Calculated minimum direct gap and mean nearest-neighbour distance are given for 11 crystals that contain indium. The calculations were done with revPBE in Quantum ESPRESSO 7.5. The mean atomic mass was not calculated here. It is given by the chemical formula alone.

\begin{tabular}{lrrr}
\hline
crystal & minimum direct gap (eV) & mean atomic mass (u) & mean nearest-neighbour distance (Å) \\
\hline
Al5InN6 (R32) & 2.1 & 28 & 1.9263 \\
VInO4 (Cmmm) & 0.6 & 38 & 1.9309 \\
ScGa2InO6 (Cm) & 2.0 & 40 & 1.9616 \\
Al2GaInN4 (P-42m) & 1.8 & 37 & 1.9672 \\
LuGa2InO6 (Cm) & 2.0 & 53 & 1.9696 \\
YInO3 (P3m1) & 1.8 & 50 & 2.2386 \\
LiInS2 (I-42d) & 2.2 & 46 & 2.4929 \\
InP (wurtzite) & 0.5 & 73 & 2.5924 \\
InP (zinc blende) & 0.4 & 73 & 2.5968 \\
LiInSe2 (I-42d) & 1.6 & 70 & 2.6169 \\
LiInTe2 (I-42d) & 1.4 & 94 & 2.8258 \\
\hline
\end{tabular}

The mean nearest-neighbour distance and the mean atomic mass tend to rise together. A larger mean nearest-neighbour distance is mostly found with a higher mean atomic mass. One exception is LiInS2 compared with LuGa2InO6: LiInS2 has the larger mean nearest-neighbour distance of the two (2.4929 Å against 1.9696 Å), yet its mean atomic mass is lower (46 u against 53 u). At the top of the range in mean nearest-neighbour distance stands LiInTe2, with 2.8258 Å. At the bottom stands Al5InN6, with 1.9263 Å. Consider LiInS2 2.4929 Å, LiInSe2 2.6169 Å, LiInTe2 2.8258 Å. One element is replaced by the next one down its group. The mean nearest-neighbour distance rises every time.